## Table: maximum atomic spin moments of crystals of two elements

Entries: 13 crystals of two elements. Columns: maximum atomic spin moments, as calculated with revPBE in SIESTA. Before these runs, all structures were relaxed using PBEsol. Unlike the other columns, the mean atomic mass needs no calculation: the formula fixes it.

```
crystal            mean atomic mass (u)  max. spin moment of an atom (μB)
NiCu (CsCl type)                  61.12                             0.195
NiCu (C2/m)                       61.12                             0.214
Ni3Cu (I4/mmm)                    59.91                             0.552
Ni6Pd (Immm)                      65.51                             0.692
CoIr2 (CdI2 type)                147.79                             1.503
Rh3O4 (Fd-3m)                     53.25                             1.696
Fe3C (Pnma)                       44.89                             1.988
MnO2 (P4_2/mnm)                   28.98                             2.419
Fe4Ni (C2/m)                      56.41                             2.459
FeCo4 (I4/mmm)                    58.32                             2.562
FeCu3 (P4/mmm)                    61.62                             2.764
FePd (WC type)                    81.13                             2.879
MnPd (CsCl type)                  80.68                             4.120
```

No clear link between the mean atomic mass and the maximum atomic spin moment is visible here. NiCu (C2/m) and FeCu3 have nearly the same mean atomic mass (61.12 u and 61.62 u), but their maximum atomic spin moment differs clearly: 0.214 μB against 2.764 μB. The maximum atomic spin moment ranges from 0.195 μB for NiCu (CsCl type) to 4.120 μB for MnPd.